Here are calculated values for 13 films with (001) faces that contain oxygen, covering ionisation energy, electron affinity, minimum direct gap and mean nearest-neighbour distance, obtained with PBE using VASP.

| crystal | crystal structure | film | ionisation energy (eV) | electron affinity (eV) | minimum direct gap (eV) | mean nearest-neighbour distance (Å) |
|---|---|---|---|---|---|---|
| KClO4(001) | Pnma | 11.2 Å | 7.365 | 1.94 | 5.44 | 1.70 |
| BaWO4(001) | I4_1/a | 9.7 Å | 6.944 | 2.45 | 4.49 | 1.96 |
| SiO2(001) | P4_12_12 | 10.6 Å | 8.107 | 4.45 | 3.68 | 1.60 |
| MgTiO3(001) | C2/m | 5.9 Å | 6.667 | 3.24 | 3.52 | 1.91 |
| ZrO2(001) | – | 14 Å, O at the surface | 5.918 | 2.82 | 3.22 | 2.08 |
| Y2HfO5(001) | Cmcm | 10.9 Å | 4.367 | 1.33 | 3.20 | 2.10 |
| Ga2Ge2O7(001) | C2/c | 13.9 Å | 7.346 | 4.67 | 2.71 | 1.78 |
| ZnP2O6(001) | C2/c | 4.7 Å | 8.264 | 5.56 | 2.70 | 1.57 |
| Al4SiO8(001) | C2/m | 7.4 Å | 6.511 | 4.17 | 2.34 | 1.79 |
| Mg3Si3S2O7(001) | – | 7 Å, S at the surface | 5.996 | 4.25 | 1.78 | 1.88 |
| Mg4ZnO5(001) | Immm | 15.1 Å | 4.629 | 2.86 | 1.77 | 2.08 |
| Al2Ga2SiO8(001) | C2/m | 22.5 Å | 6.627 | 4.93 | 1.71 | 1.82 |
| SnO2(001) | Pa-3 | 5.2 Å | 7.285 | 6.27 | 1.04 | 2.03 |

As a rough rule in this table, the mean nearest-neighbour distance is smaller for crystals whose ionisation energy is higher, although not every pair follows it. The trend breaks for SnO2(001) relative to Al4SiO8(001), where a higher ionisation energy (7.285 eV rather than 6.511 eV) comes with a mean nearest-neighbour distance that is larger, namely 2.03 Å rather than 1.79 Å. BaWO4(001) versus Mg3Si3S2O7(001) breaks the pattern too. Although BaWO4(001) is the one with the higher ionisation energy (6.944 eV, where Mg3Si3S2O7(001) has 5.996 eV), its mean nearest-neighbour distance is larger, with 1.96 Å for BaWO4(001) compared with 1.88 Å for Mg3Si3S2O7(001). The mean nearest-neighbour distance is largest for Y2HfO5(001), at 2.10 Å, and smallest for ZnP2O6(001), at 1.57 Å.